Here are the minimum direct gap and ionisation energy I calculated for 9 films that contain sulfur, using PBE+D3(BJ) as implemented in VASP. Before these calculations, the structures were relaxed with PBEsol.

```
crystal            crystal structure   film  minimum direct gap (eV)  ionisation energy (eV)
KHS(110)                      P2_1/m  9.5 Å                      3.2                    4.60
MgZn3S4(11-20)                  P3m1  9.6 Å                      2.8                    6.12
La2SO2(11-20)                  P-3m1  8.0 Å                      2.7                    4.19
NaBiS2(11-20)                   R-3m  4.0 Å                      2.6                    4.83
CdZnS2(11-20)                   P3m1  7.9 Å                      2.2                    6.11
Zn3Hg2SeS4(11-20)                R3m  7.9 Å                      1.6                    5.91
Cd5TeSeS3(11-20)                 R3m  8.5 Å                      1.5                    5.62
Na3LiS4(11-20)                 P-6m2  6.5 Å                      1.3                    4.17
Sn2SeS3(110)                    Imm2  5.2 Å                      1.3                    5.67
```

MgZn3S4(11-20) comes out with the highest ionisation energy in the table (6.12 eV), and Na3LiS4(11-20) with the lowest ionisation energy (4.17 eV). Between the minimum direct gap and the ionisation energy I can see no clear relation in this table.